Heat capacity at 300 K, volume per atom and Debye temperature for a set of crystals with the bcc structure

The following table gathers 6 crystals with the bcc structure, together with their heat capacity at 300 K, volume per atom and Debye temperature as calculated at the PET-OMAD-S level in UPET 0.3.1.

```
crystal  isobaric heat capacity at 300 K (J/(K·mol of atoms))  volume per atom (Å³)  elastic Debye temperature (K)
Ba                                                      25.94                 58.14                           98.2
Ta                                                      24.66                 17.66                          159.9
Nb                                                      24.30                 17.54                          206.8
W                                                       24.00                 15.71                          329.4
Mo                                                      23.45                 15.33                          401.1
Cr                                                      22.48                 11.10                          517.4
```

The volume per atom ranges from 11.10 Å³ for Cr up to 58.14 Å³ for Ba. The ranking by volume per atom is the exact reverse of the ranking by Debye temperature, for every crystal in the table.